Table of formation energy and density of states near the Fermi level for crystals that contain zirconium

This entry holds the formation energy and density of states near the Fermi level of 12 crystals that contain zirconium, as calculated with LDA in VASP. The mean atomic masses were worked out from the formulas alone.

```
crystal	structure	mean atomic mass (u)	formation energy (eV/atom)	DOS within 0.2 eV of the Fermi level (states/eV per atom)
ZrHfSiGe	Pmm2	92.6	-0.6052	0.4
ZrTi3Si4	Pmmm	43.4	-0.6054	0.6
ZrMo4N5	Immm	54.5	-0.8631	0.5
ZrNbCN	I4_1md	52.5	-1.2774	0.3
Zr2TaC2N	P3m1	66.9	-1.2048	0.3
ZrTiN2	R-3m	41.8	-2.1379	0.4
Zr2HfNbSi4	Pm	70.8	-0.8871	0.4
ZrSeSN2	I-4m2	46.1	-0.3364	0.5
Zr2AlC	P6_3/mmc	55.4	-0.7088	0.4
BaZrGe2	Pmn2_1	93.5	-0.6136	0.6
Sr2ZrNbO6	P4/mmm	45.5	-3.4513	0.2
ZrHfGa	Ima2	113.1	-0.4809	0.9
```

The formation energy is highest for ZrSeSN2, with -0.3364 eV/atom, and lowest for Sr2ZrNbO6, with -3.4513 eV/atom. Crystals with a higher density of states near the Fermi level tend to have a higher formation energy as well, though not in every case. For ZrMo4N5 and ZrHfSiGe the order is different: ZrMo4N5 has the higher density of states near the Fermi level (0.5 states/eV per atom versus 0.4 states/eV per atom), while its formation energy (-0.8631 eV/atom) is lower than that of ZrHfSiGe (-0.6052 eV/atom). Among the 3 crystals that contain niobium, the mean formation energy is -1.8719 eV/atom, compared with -0.8396 eV/atom for the remaining ones.